Calculated band gap, electron affinity and ionisation energy for films with (001) faces

Listed here are 8 films with (001) faces with their band gap, electron affinity and ionisation energy. These are calculated values, obtained with LDA in GPAW, not measurements. All structures were first relaxed with PBEsol. Only then were the listed properties calculated, with a different method.

```
crystal	crystal structure	film	band gap (eV)	electron affinity (eV)	ionisation energy (eV)
In2O3(001)	C2/c	10.6 Å	1.31	5.33	6.642
SiGeO4(001)	P2_1	7.0 Å	3.07	4.99	8.064
TaAlO4(001)	C2/m	12.3 Å	3.60	3.64	7.244
SnF2(001)	P4_12_12	6.1 Å	2.84	3.07	5.907
HfO2(001)	rutile	4.8 Å	2.45	2.65	5.103
Zr3Hf2O10(001)	–	8 Å, Hf at the surface	3.09	2.58	5.662
RbCl(001)	rock salt	16.4 Å	4.57	1.70	6.268
Ba2Ca3Cl10(001)	–	10 Å, Ba at the surface	4.07	1.48	5.555
```

The ionisation energy and the electron affinity tend to go together here. Where the ionisation energy is higher, the electron affinity is mostly larger as well. One exception is RbCl(001). Its ionisation energy is higher than that of HfO2(001) (6.268 eV against 5.103 eV), yet its electron affinity is smaller (1.70 eV against 2.65 eV). The ionisation energy ranges from 5.103 eV for HfO2(001) to 8.064 eV for SiGeO4(001).